Calculated longitudinal speed of sound, shear modulus and Debye temperature are given for 13 crystals that contain aluminium. The calculations used MACE-MPA-0 and were run in MACE 0.3.16. Unlike the other columns, the mean atomic mass is obtained from the formula and not computed.

```
crystal         structure  mean atomic mass (u)  longitudinal speed of sound (km/s)  shear modulus (GPa)  elastic Debye temperature (K)
Mg2ScAl3O8           R-3m                    22                                9.14                 88.1                         767.53
Al3InO6                Pm                    29                                6.50                 35.1                         427.94
YAl2Cu3O6            C2/m                    36                                6.63                 60.0                         505.54
ZnAlGa3CdO8           R3m                    39                                6.53                 64.4                         498.61
Y3Sc2AlN6            C2/m                    39                                8.12                113.7                         669.29
Ti2AlCu            I4/mmm                    47                                5.80                 46.5                         406.99
KHf2AlO6             Amm2                    52                                4.45                 25.1                         292.25
Al6Ga2As7P             Cm                    54                                5.79                 35.9                         356.92
CrAlNi6            P4/mmm                    54                                6.29                 99.7                         523.04
TiAlBi2O6              R3                    59                                4.59                 42.6                         333.79
TaNb2AlCo8            R3m                    72                                5.73                 70.5                         391.50
Al3Ga4BiAs6         I-4m2                    73                                4.50                 27.1                         269.44
ZnAlAu       half-Heusler                    96                                3.57                 16.9                         178.84
```

In general, the shear modulus is higher where the Debye temperature is higher. The relation is a tendency, not a rule. A counterexample is Al3InO6 against TiAlBi2O6: its Debye temperature is higher (427.94 K against 333.79 K), but its shear modulus of 35.1 GPa is lower than the 42.6 GPa of TiAlBi2O6. The shear modulus ranges from 16.9 GPa for ZnAlAu to 113.7 GPa for Y3Sc2AlN6.

Not all of these crystals are known to be obtainable, and calculations of this kind cannot settle this. Some exist only on paper.